The maximum atomic spin moment and density of states near the Fermi level of 6 point defects in crystals that contain nickel have been calculated with WC, using Quantum ESPRESSO 7.5. The results are collected in the following table. All calculations were performed on structures previously relaxed with PBEsol.

```
crystal    crystal structure                      defect  max. spin moment of an atom (μB)  DOS within 0.4 eV of the Fermi level (states/eV per atom)
Ni                       fcc  Zn-doped, cell of 27 atoms                             0.702                                                        1.4
FeNi3                   Cmmm                    16.7% Cu                             2.711                                                        1.0
FeCo2Ni               P4/mmm                      25% Al                             2.557                                                        1.0
Fe3CoNi8                Pmmm                    12.5% Al                             2.844                                                        0.9
Fe3Co2Ni7               Pmm2                    14.3% Pt                             2.904                                                        0.8
Fe2Ni3Pt3               P4mm                    16.7% Au                             3.088                                                        0.9
```

Crystals with a larger maximum atomic spin moment tend to have a lower density of states near the Fermi level. This tendency is not followed by Fe2Ni3Pt3 with 16.7% Au and Fe3Co2Ni7 with 14.3% Pt. Although Fe2Ni3Pt3 with 16.7% Au has the larger maximum atomic spin moment (3.088 μB, compared with 2.904 μB for Fe3Co2Ni7 with 14.3% Pt), its density of states near the Fermi level of 0.9 states/eV per atom is higher than the 0.8 states/eV per atom of Fe3Co2Ni7 with 14.3% Pt. Among the crystals, 3 contain cobalt. Their mean density of states near the Fermi level is 0.9 states/eV per atom, against 1.1 states/eV per atom for the remainder. For Zn-doped Ni a density of states near the Fermi level of 1.4 states/eV per atom was obtained, the highest in the set, and for Fe3Co2Ni7 with 14.3% Pt one of 0.8 states/eV per atom, the lowest.